Computed densities of states near the Fermi level for crystals that contain tantalum

The following table contains the densities of states near the Fermi level of 8 crystals that contain tantalum. These values were obtained by calculation with LDA, run in GPAW 26.7.0 with local orbitals. The structures used here had previously been relaxed with r2SCAN+D3(BJ). The mean atomic mass given in the table was not a result of the calculations but followed from the chemical formula.

```
crystal            DOS within 0.2 eV of the Fermi level (states/eV per atom)  mean atomic mass (u)
TiTaSnS6 (R3)                                                           0.20                 59.99
ZrTaSnSe6 (P3m1)                                                        0.31                 96.08
ZrTaSe2S2 (Pm)                                                          0.38                 82.37
TaSnS4 (P2/m)                                                           0.42                 71.32
HfTaSe4 (P-3m1)                                                         0.43                112.55
TaPtSe4 (P2/m)                                                          0.51                115.32
TaWTe2S2 (P-6m2)                                                        0.57                114.02
TaMoTe2S2 (P-6m2)                                                       0.58                 99.37
```

The highest density of states near the Fermi level in the table was that of TaMoTe2S2 (0.58 states/eV per atom), and the lowest was that of TiTaSnS6 (0.20 states/eV per atom). The mean atomic mass and the density of states near the Fermi level generally rose together: a higher mean atomic mass mostly went with a higher density of states near the Fermi level. One exception was ZrTaSnSe6, whose mean atomic mass of 96.08 u was higher than the 71.32 u of TaSnS4, while its density of states near the Fermi level, 0.31 states/eV per atom, was lower than that of TaSnS4, 0.42 states/eV per atom. Another such case was found for TaPtSe4 and TaMoTe2S2. Of the two, TaPtSe4 had the higher mean atomic mass, at 115.32 u compared with 99.37 u for TaMoTe2S2, but its density of states near the Fermi level was lower, at 0.51 states/eV per atom against 0.58 states/eV per atom. The 3 crystals that contain tin had a mean density of states near the Fermi level of 0.31 states/eV per atom, compared with 0.49 states/eV per atom for the others.